Net spin moments per atom for crystals of space group R-3m: calculated values

We computed net spin moments per atom with PBEsol in FLEUR MaX-R8.1 for 7 crystals of space group R-3m, and the table gives the results. The structures used here had already been relaxed with PBE. The mean atomic mass simply comes from the formula and is not an output of the calculations.

| crystal | mean atomic mass (u) | net moment per atom (μB) |
|---|---|---|
| MnCdS2 | 57.87 | 0.00 |
| GdYSb2 | 122.42 | 1.74 |
| InFe2Co4Pb | 83.68 | 1.37 |
| NiO | 37.35 | 0.00 |
| LiNiO2 | 24.41 | 0.25 |
| Fe2Co4SiPb | 72.84 | 1.18 |
| Co2Ni4Pd | 65.58 | 0.92 |

The 3 crystals that contain nickel have a mean net spin moment per atom of 0.39 μB, and the others one of 1.07 μB. If you compare crystals two at a time, the one with the larger net spin moment per atom mostly also has the higher mean atomic mass. The tendency does not hold for LiNiO2 and MnCdS2. The net spin moment per atom is 0.25 μB for LiNiO2 and 0.00 μB for MnCdS2, while the mean atomic mass is 24.41 u and 57.87 u respectively, so the mean atomic mass of LiNiO2 is lower.